# Calculated density of states near the Fermi level and mean nearest-neighbour distance for films that contain scandium

This table collects calculated values for 9 films that contain scandium. The properties shown are density of states near the Fermi level and mean nearest-neighbour distance, and every value comes from PBEsol calculations in GPAW.

```
crystal          crystal structure                     film  DOS within 0.2 eV of the Fermi level (states/eV per atom)  mean nearest-neighbour distance (Å)
Y5Sc2B14(11-20)                  –  12 Å, Sc at the surface                                                       0.36                                 2.05
ScAuGe(11-20)               P6_3mc                    6.5 Å                                                       0.75                                 2.69
ScNbSiGe(010)               Pmc2_1                   15.5 Å                                                       0.58                                 2.56
Sc3Sn(111)              Cu3Au type                    5.1 Å                                                       1.57                                 3.09
ScP(001)                 rock salt                   15.8 Å                                                       0.13                                 2.60
ScCo2Si2(100)               I4/mmm                    7.5 Å                                                       0.68                                 2.33
Sc3Pb2S5(110)                    –   9 Å, Pb at the surface                                                       0.40                                 2.59
ScAg(110)                CsCl type                   12.0 Å                                                       0.95                                 2.86
Sc3In(111)              Cu3Au type                   10.3 Å                                                       1.79                                 3.12
```

Among these crystals, the mean nearest-neighbour distance is largest for Sc3In(111), where it reaches 3.12 Å. It is smallest for Y5Sc2B14(11-20), at 2.05 Å. Comparing any two crystals in the table, the one with the larger mean nearest-neighbour distance will usually have the higher density of states near the Fermi level too. This is a general pattern rather than a rule without exceptions. One exception is given by ScP(001) and ScCo2Si2(100), with values of mean nearest-neighbour distance of 2.60 Å and 2.33 Å and values of density of states near the Fermi level of 0.13 states/eV per atom and 0.68 states/eV per atom. Here the crystal with the larger mean nearest-neighbour distance, ScP(001), has the lower density of states near the Fermi level.